Table of effective electron mass, volume per atom and band gap for crystals of four elements

For 13 crystals of four elements, the effective electron mass, volume per atom and band gap were calculated at the r2SCAN level using the unnamed code. The results are collected in the following table. The mean atomic mass is not a result of the calculations. It follows directly from the chemical formula.

```
crystal               electron mass (mₑ)  volume per atom (Å³)  band gap (eV)  mean atomic mass (u)
Ba2SrZr3O9 (Cmmm)                   0.52                  14.7           3.78                  52.0
La2Si3N4O3 (P-42_1m)                1.06                  13.0           3.29                  38.8
CsTlSnCl6 (F-43m)                   0.55                  29.9           3.08                  74.3
K2TaAsO6 (Fm-3m)                    0.36                  11.4           2.66                  43.0
Ti2SnPb3O9 (P4/mmm)                 0.75                  12.7           2.08                  65.3
Zr2SnPbO6 (Pmm2)                    0.36                  14.5           1.89                  60.4
MgZnCdTe3 (P3m1)                    0.14                  32.5           1.55                  97.5
MgZnCd2Te4 (Amm2)                   0.12                  33.1           1.50                 103.1
Mg2Cd2TeS3 (Cm)                     0.21                  26.3           1.46                  62.2
AlInBN3 (P3m1)                      0.27                  10.5           1.43                  32.4
Ba2TiPbO6 (Amm2)                    0.48                  14.6           1.01                  62.6
AlGa3Sb3P (Pmm2)                    0.15                  26.6           0.44                  79.1
CdPbTeSe (R3m)                      0.18                  28.7           0.36                 131.5
```

A larger effective electron mass mostly goes with a larger band gap in this table. Compare Ba2TiPbO6 and MgZnCdTe3: the effective electron mass is 0.48 mₑ for Ba2TiPbO6 and 0.14 mₑ for MgZnCdTe3, so Ba2TiPbO6 has the larger effective electron mass. Its band gap, however, is smaller: 1.01 eV against 1.55 eV.

Another counterexample follows from the values for CdPbTeSe and MgZnCd2Te4. The effective electron mass is 0.18 mₑ for CdPbTeSe and 0.12 mₑ for MgZnCd2Te4, and the band gap is 0.36 eV for CdPbTeSe and 1.50 eV for MgZnCd2Te4, so CdPbTeSe has the larger effective electron mass but its band gap is smaller. Reading down the band gap column, the largest value is that of Ba2SrZr3O9, 3.78 eV, and the smallest value is that of CdPbTeSe, 0.36 eV. Split the table into the 6 crystals that contain oxygen and the rest. The mean band gap is 2.45 eV for the first group and 1.40 eV for the second.